For 11 crystals that contain selenium, the transverse speed of sound, bulk modulus and minimum optical phonon frequency were calculated with Stillinger-Weber using LAMMPS. The results are given below.

```
crystal       structure  transverse speed of sound (km/s)  bulk modulus (GPa)  min. optical phonon at Γ (cm⁻¹)
Cd4Hg2TeSe5        P3m1                              1.92                50.0                             27.2
Cd2Hg3Se2S3         R3m                              2.00                59.0                             32.6
Hg10TeSe8S           Cm                              1.50                51.8                             34.0
CdHg3Te3Se         Pmm2                              1.50                44.6                             41.3
HgSe           wurtzite                              1.51                51.6                             45.5
Hg6Te4SeS          C222                              1.40                47.1                             45.8
Zn4CdTeSe4         Imm2                              2.26                65.3                             50.1
Cd2HgTe2Se        I-4m2                              1.76                45.8                             53.9
Cd5TeSe2S2         Imm2                              2.39                53.6                             60.2
Zn3Cd2Te3Se2         Cm                              2.12                57.2                             63.0
Zn3CdSeS3            Pm                              2.73                76.6                             84.9
```

Of the crystals listed, Zn3CdSeS3 has the highest bulk modulus (76.6 GPa) and CdHg3Te3Se the lowest bulk modulus (44.6 GPa). Where the bulk modulus is higher, the transverse speed of sound is usually higher as well. Hg10TeSe8S and Cd2HgTe2Se run against this tendency: Hg10TeSe8S has the higher bulk modulus (51.8 GPa against 45.8 GPa), yet its transverse speed of sound is lower (1.50 km/s against 1.76 km/s). Cd2Hg3Se2S3 and Cd5TeSe2S2 form a further exception: Cd2Hg3Se2S3 has the higher bulk modulus (59.0 GPa against 53.6 GPa), yet its transverse speed of sound is lower than that of Cd5TeSe2S2 (2.00 km/s against 2.39 km/s). The 3 crystals that contain zinc have a mean bulk modulus of 66.4 GPa, the others one of 50.4 GPa.